SIESTA calculations with WC supplied the distance to the site's neighbours and change in volume per atom of the 7 point defects in crystals that contain hafnium tabulated below.

| crystal | crystal structure | defect | mean distance to neighbours (Å) | change in volume (%) |
|---|---|---|---|---|
| HfTi3O8 | Cmmm | V-doped, cell of 24 atoms | 1.930 | -0.76 |
| Hf4S7O | P1 | 7.14% Cl | 2.637 | -0.07 |
| HfTi4N5 | R-3m | 20% O | 2.240 | 0.35 |
| HfTi2SiO8 | Pm | 6.25% F | 2.177 | 1.40 |
| HfSnO4 | Cmmm | 6.25% F, +3% biaxial strain in the (001) plane | 2.252 | 1.43 |
| Hf4Al3 | P6/mmm | 25% Y, +3% biaxial strain in the (0001) plane | 2.707 | 2.28 |
| HfTaSi | Amm2 | 25% Y | 2.928 | 2.73 |

Crystals with a larger distance to the site's neighbours tend to have a larger change in volume per atom as well. Compared with HfTi2SiO8 with 6.25% F, Hf4S7O with 7.14% Cl has a larger distance to the site's neighbours, 2.637 Å against 2.177 Å. Even so, its change in volume per atom of -0.07 % is smaller than that of HfTi2SiO8 with 6.25% F, 1.40 %. Among the 3 crystals that contain titanium, the distance to the site's neighbours averages 2.116 Å. The remaining crystals average 2.631 Å. The distance to the site's neighbours ranges from 1.930 Å for V-doped HfTi3O8 to 2.928 Å for HfTaSi with 25% Y.